Each row of the table is one of 13 crystals of four elements. The columns give the shear modulus, elastic constant C33, mean nearest-neighbour distance and elastic constant C11. All entries were obtained with r2SCAN+D3(BJ) in the unnamed code.

```
crystal             shear modulus (GPa)  C33 (GPa)  mean nearest-neighbour distance (Å)  C11 (GPa)
ScGaAu2Se4 (P-3m1)                15.14     256.66                                 2.45       74.8
ZnHgTeSe (R3m)                    18.60      90.76                                 2.54       81.3
SrCaSbI (P4/mmm)                  20.66     113.57                                 3.18       48.6
ScGaAu2S4 (P-3m1)                 22.13     309.51                                 2.33       95.8
AlInSbAs (P3m1)                   29.95     123.46                                 2.55      102.5
WMoSe2S2 (P-6m2)                  40.88      54.02                                 2.47      220.3
GaInCu2O4 (P-3m1)                 46.83     439.46                                 1.90      205.8
ScGaAu2O4 (P-3m1)                 50.05     439.81                                 2.05      233.2
SrZrTeO2 (P4/mmm)                 51.13     139.58                                 2.46      242.9
AlInCu2O4 (P-3m1)                 52.44     479.32                                 1.89      216.6
Sr3LiTaO6 (R-3c)                  54.59     190.74                                 2.15      194.0
TiNbAsC (P4/mmm)                 114.58     421.11                                 2.39      359.5
YSc2InN4 (I4/mmm)                130.02     354.14                                 2.30      352.7
```

Sorted by elastic constant C33, the table starts with WMoSe2S2 at 54.02 GPa. It ends with AlInCu2O4 at 479.32 GPa. In most pairs of crystals, the one with the higher elastic constant C33 has the smaller mean nearest-neighbour distance. Compare TiNbAsC with Sr3LiTaO6. TiNbAsC has the higher elastic constant C33 of the two, 421.11 GPa against 190.74 GPa. Its mean nearest-neighbour distance is still larger, 2.39 Å against 2.15 Å. This pair is an exception.